Outward shift of the neighbours and maximum shift of a host atom of cadmium vacancies in crystals that contain sulfur

Below you find the outward shift of the neighbours and maximum shift of a host atom of 8 cadmium vacancies in crystals that contain sulfur. None of these values were measured. They were calculated with Stillinger-Weber in LAMMPS.

```
crystal,crystal structure,defect,mean outward shift of neighbours (Å),max. shift of a host atom (Å)
Cd6TeSe2S3,Cm,"Cd vacancy (site 6 of 6), cell of 35 atoms",0.04,0.07
Cd2SeS,R3m,"Cd vacancy (next to 3 S and 1 Se), cell of 27 atoms",0.04,0.06
Cd5HgS6,P3m1,"Cd vacancy (site 3 of 5), cell of 35 atoms",0.00,0.00
ZnCd3S4,P3m1,"Cd vacancy (site 2 of 3), cell of 31 atoms",-0.03,0.04
Zn2CdS3,P3m1,"Cd vacancy, cell of 23 atoms",-0.25,0.39
Cd3Se2S,Cm,"Cd vacancy (site 4 of 6), cell of 35 atoms",-0.31,0.48
ZnCd2Hg2S5,Cm,"Cd vacancy (site 1 of 2), cell of 49 atoms",-0.32,0.49
CdZnS2,P3m1,"Cd vacancy (site 3 of 4), cell of 47 atoms",-0.46,0.54
```

Let us compare averages. The 4 crystals that contain zinc have a mean outward shift of the neighbours of -0.27 Å. The rest have a mean outward shift of the neighbours of -0.06 Å. Now compare the outward shift of the neighbours with the maximum shift of a host atom. Crystals with a larger outward shift of the neighbours mostly have a smaller maximum shift of a host atom. This is a tendency, not a strict rule. Not every crystal follows this trend. Compare the Cd vacancy in Cd6TeSe2S3 with the Cd vacancy in ZnCd3S4. The Cd vacancy in Cd6TeSe2S3 has the larger outward shift of the neighbours of the two, 0.04 Å against -0.03 Å. Yet its maximum shift of a host atom is larger, 0.07 Å against 0.04 Å.